The table below lists the calculated Debye temperature, elastic constant C13 and elastic constant C12 of 9 crystals of four elements. All values were obtained with r2SCAN in the unnamed code.

| crystal | structure | elastic Debye temperature (K) | C13 (GPa) | C12 (GPa) |
|---|---|---|---|---|
| TaMo2C2N | P-3m1 | 564.2 | 239 | 202.50 |
| YCd4BiO4 | P4/mmm | 248.2 | 54 | 87.06 |
| ZnBe3Te2S2 | R3m | 388.9 | 32 | 41.88 |
| TiAl2Mo3C2 | P3m1 | 617.9 | 131 | 86.73 |
| Cd3TeSeS | P3m1 | 181.9 | 34 | 40.74 |
| Sr3Ti2RuO9 | P-3m1 | 636.6 | 123 | 119.04 |
| Mg2SiGeO6 | R3 | 820.4 | 83 | 150.26 |
| Mg3TeSeS | P3m1 | 254.0 | 31 | 37.34 |
| LuNbGe2O8 | I-4m2 | 546.4 | 137 | 74.38 |

There is a general tendency for the elastic constant C12 to be higher where the elastic constant C13 is higher. The trend fails for LuNbGe2O8 against Mg2SiGeO6: LuNbGe2O8 leads in elastic constant C13 (137 GPa against 83 GPa), but its elastic constant C12 is lower (74.38 GPa against 150.26 GPa). Averaged over the 3 crystals that contain sulfur, the elastic constant C13 is 32 GPa. For the remainder, the average is 128 GPa.

Calculations of this kind cannot show whether all of these crystals can actually be made, and some of them exist only on paper.